**A table of work function and surface energy for films with (100) faces**

The work function and surface energy of 9 films with (100) faces fill the table below. None of these numbers is measured. VASP computes them all with PBE.

```
crystal        crystal structure    film  work function (eV)  surface energy (J/m²)
CoNi3Si4(100)             P2_1/m   7.7 Å               5.018                    1.8
TiTaSi2(100)                Cmmm   8.9 Å               4.063                    2.0
NbVAsP(100)                 Imm2   8.3 Å               4.528                    2.3
Ag3Pd(100)                I4/mmm  10.3 Å               4.499                    1.0
NbNi3(100)                  Pmmn   8.5 Å               4.726                    2.1
TiSi2(100)                  Cmcm   3.5 Å               4.404                    2.1
AlGa4P5(100)                 I-4   4.4 Å               4.321                    1.2
Ni3Pt(100)                  C2/m  12.7 Å               5.198                    1.8
VAs(100)                    Pnma  11.7 Å               4.741                    2.2
```

Knowing the surface energy of a crystal here tells us little about its work function. The largest work function belongs to Ni3Pt(100) (5.198 eV) and the smallest to TiTaSi2(100) (4.063 eV).